For this exercise we calculated the lattice parameter a and density of 6 crystals with the rock-salt structure that contain bismuth with revTPSS, using VASP, and collected the results in the table. Mind that the mean atomic mass was not calculated in the same sense as the other columns: it is fixed by the chemical formula.

| crystal | a (Å) | mean atomic mass (u) | density (g/cm³) |
|---|---|---|---|
| ScBi | 5.973 | 126.97 | 7.91 |
| LuBi | 6.160 | 191.97 | 10.91 |
| YBi | 6.281 | 148.94 | 7.98 |
| GdBi | 6.321 | 183.12 | 9.63 |
| BiTe | 6.428 | 168.29 | 8.42 |
| LaBi | 6.597 | 173.94 | 8.05 |

In most cases, the crystal with the higher density also has the higher mean atomic mass. A counterexample is found in BiTe and LaBi: 8.42 g/cm³ against 8.05 g/cm³ in density, so BiTe has the higher density, but 168.29 u against 173.94 u in mean atomic mass, so its mean atomic mass is lower. Why is LaBi less dense than BiTe when its atoms are heavier? Density is the mean atomic mass divided by the volume per atom, and the volume per atom of LaBi, 35.892 Å³, is well above the 33.196 Å³ of BiTe. That is the full explanation. Along ScBi 7.91 g/cm³, YBi 7.98 g/cm³, LaBi 8.05 g/cm³, where a single element is replaced by the next one down its group, the density increases steadily.